Worked example: band gap and formation energy of crystals of space group C2/m that contain iodine

The table holds calculated band gap and formation energy for 8 crystals of space group C2/m that contain iodine. The method was PBE+D3(BJ), and the program was VASP. The mean atomic mass does not come from the calculations. It is found from the formula alone.

| crystal | band gap (eV) | formation energy (eV/atom) | mean atomic mass (u) |
|---|---|---|---|
| CaMg2I6 | 3.5 | -1.553 | 94.45 |
| CaCdI4 | 2.3 | -1.394 | 110.01 |
| LiAsI4 | 1.4 | -0.833 | 98.24 |
| NbBiI8 | 0.2 | -0.709 | 131.71 |
| Sb4As3I3 | 0.0 | 0.020 | 109.25 |
| GaCuI2Br2 | 0.0 | -0.629 | 91.15 |
| Sc2Bi2As3I3 | 0.0 | -0.776 | 111.33 |
| YCI | 0.0 | -1.086 | 75.94 |

The band gap and the formation energy mostly move in opposite ways. A crystal with a larger band gap usually has a lower formation energy. Not every pair follows the trend. Take NbBiI8 and YCI, with a band gap of 0.2 eV and 0.0 eV. The formation energy values are -0.709 eV/atom and -1.086 eV/atom. So the formation energy of NbBiI8 is higher, against the trend.